Calculated density, lattice parameter c and volume per atom of crystals of space group I-42m

We consider 6 crystals of space group I-42m. Their density, lattice parameter c and volume per atom, given in the table, are results of r2SCAN calculations carried out in the unnamed code.

| crystal | density (g/cm³) | c (Å) | volume per atom (Å³) |
|---|---|---|---|
| ZnAg2SnS4 | 4.783 | 12.2013 | 22.918 |
| Cu2ZnSnS4 | 4.604 | 10.8532 | 19.812 |
| ZrSn3O8 | 6.959 | 10.7737 | 11.441 |
| Zr3SnO8 | 6.317 | 10.5415 | 11.398 |
| HfSn3O8 | 8.071 | 10.7314 | 11.361 |
| Hf3SnO8 | 9.651 | 10.4892 | 11.215 |

Of the crystals in the table, ZnAg2SnS4 has the largest volume per atom, at 22.918 Å³, and Hf3SnO8 the smallest, at 11.215 Å³. A larger lattice parameter c is generally accompanied by a larger volume per atom in this table. One exception is HfSn3O8. Its lattice parameter c of 10.7314 Å exceeds the 10.5415 Å of Zr3SnO8, while its volume per atom, at 11.361 Å³, is smaller than that of Zr3SnO8, at 11.398 Å³.